## Films that contain aluminium and their calculated work function, density of states near the Fermi level and mean nearest-neighbour distance

The table lists the work function, density of states near the Fermi level and mean nearest-neighbour distance of 11 films that contain aluminium, as calculated with PBEsol in GPAW.

```
crystal	crystal structure	film	work function (eV)	DOS within 0.2 eV of the Fermi level (states/eV per atom)	mean nearest-neighbour distance (Å)
Al4Co3Ru(110)	P4/mmm	10.1 Å	4.93	0.7	2.44
Mn2Al(110)	I4/mmm	9.7 Å	4.89	0.9	2.34
AlRu3(010)	Immm	8.6 Å	4.86	1.1	2.57
AlCoRu(001)	Cmcm	4.2 Å	4.83	1.4	2.43
MnAlGe(100)	P4/nmm	9.6 Å	4.64	0.6	2.48
Al2Cu(10-10)	CdI2 type	4.9 Å	4.36	0.5	2.43
Al2Ag3(111)	–	12 Å, Al at the surface	4.32	0.3	2.82
TaNbAl6(010)	C2/m	3.8 Å	4.25	1.0	2.65
AlAg(11-20)	WC type	5.8 Å	4.10	0.3	2.63
Al3Ru2(101)	I4/mmm	12.0 Å	4.06	0.4	2.51
MgSc2Al(110)	Heusler	7.3 Å	4.01	0.9	2.93
```

Where the mean nearest-neighbour distance is larger, the work function is, as a rule, smaller. This tendency is not followed by AlRu3(010) and Al2Cu(10-10). Although AlRu3(010) has the larger mean nearest-neighbour distance (2.57 Å against 2.43 Å), its work function is larger (4.86 eV against 4.36 eV). The largest work function in the table is found for Al4Co3Ru(110) (4.93 eV), the smallest for MgSc2Al(110) (4.01 eV).